### The surface energy and mean nearest-neighbour distance of films with (11-20) faces as calculated

This table holds calculated surface energy and mean nearest-neighbour distance for 11 films with (11-20) faces. I ran the calculations in SevenNet at the SevenNet-0 level.

```
crystal             crystal structure   film  surface energy (J/m²)  mean nearest-neighbour distance (Å)
MgZnSe2(11-20)                    R3m  4.1 Å                  0.309                               2.4380
Al2Ga3Sb5(11-20)                  R3m  4.4 Å                  0.319                               2.6380
AlIn2AsP2(11-20)                 P3m1  4.2 Å                  0.476                               2.4526
AlAu2Sn(11-20)                  P-6m2  6.1 Å                  0.498                               2.6487
Al2AsP(11-20)                     R3m  7.9 Å                  0.692                               2.3647
Si2GeC(11-20)                    P3m1  3.5 Å                  0.852                               1.9648
MgSiN2(11-20)                    P3m1  9.3 Å                  0.875                               1.7773
MgZnCdO3(11-20)                  P3m1  7.9 Å                  1.253                               1.9882
ZrTiInN(11-20)                  P-6m2  4.8 Å                  1.460                               2.3090
Ti2CoNi2Si4(11-20)               P3m1  5.8 Å                  1.472                               2.3207
MgB2(11-20)                    P6/mmm  6.1 Å                  2.183                               1.9042
```

Where the mean nearest-neighbour distance is larger, the surface energy tends to be lower. One deviation concerns AlAu2Sn(11-20) and MgZnSe2(11-20): with 2.6487 Å against 2.4380 Å, AlAu2Sn(11-20) has the larger mean nearest-neighbour distance, yet its surface energy, 0.498 J/m², is higher than the 0.309 J/m² of MgZnSe2(11-20). In this table the largest mean nearest-neighbour distance belongs to AlAu2Sn(11-20), with 2.6487 Å, and the smallest mean nearest-neighbour distance to MgSiN2(11-20), with 1.7773 Å.